Calculated with HISS in the unnamed code, the band gaps of 17 crystals of two elements are set out below. The geometries were taken from an earlier relaxation with HSE06. The mean atomic mass is not a calculated result but follows from the formula.

| crystal | structure | band gap (eV) | mean atomic mass (u) |
|---|---|---|---|
| HfO2 | Pca2_1 | 6.96 | 70.16 |
| ZrO2 | P2_1/c | 6.12 | 41.07 |
| CaO2 | C2/c | 6.62 | 24.03 |
| Pb3O4 | Pbam | 2.43 | 97.94 |
| TiO2 | Pbcn | 5.00 | 26.62 |
| CaF2 | fluorite | 10.50 | 26.02 |
| CdSe | P6_222 | 1.23 | 95.69 |
| ZnSe | R3m | 2.80 | 72.18 |
| GeN2 | Pa-3 | 4.73 | 33.55 |
| Sn2Te5 | C2/m | 1.09 | 125.06 |
| Li2O | antifluorite | 7.55 | 9.96 |
| GeO2 | P4_12_12 | 6.63 | 34.88 |
| GeO2 | P3_121 | 6.62 | 34.88 |
| SiO2 | C222_1 | 8.38 | 20.03 |
| In2O3 | R-3c | 3.78 | 55.53 |
| BeO | P4_2/mnm | 10.37 | 12.51 |
| Ga2O3 | Pbcn | 5.47 | 37.49 |

The band gaps and mean atomic masses broadly run in opposite directions: crystals with a larger band gap mostly show a lower mean atomic mass. Compare HfO2 with TiO2: the band gap is 6.96 eV for HfO2 and 5.00 eV for TiO2, so larger for HfO2, whereas the mean atomic mass of HfO2, 70.16 u, is higher than that of TiO2, 26.62 u.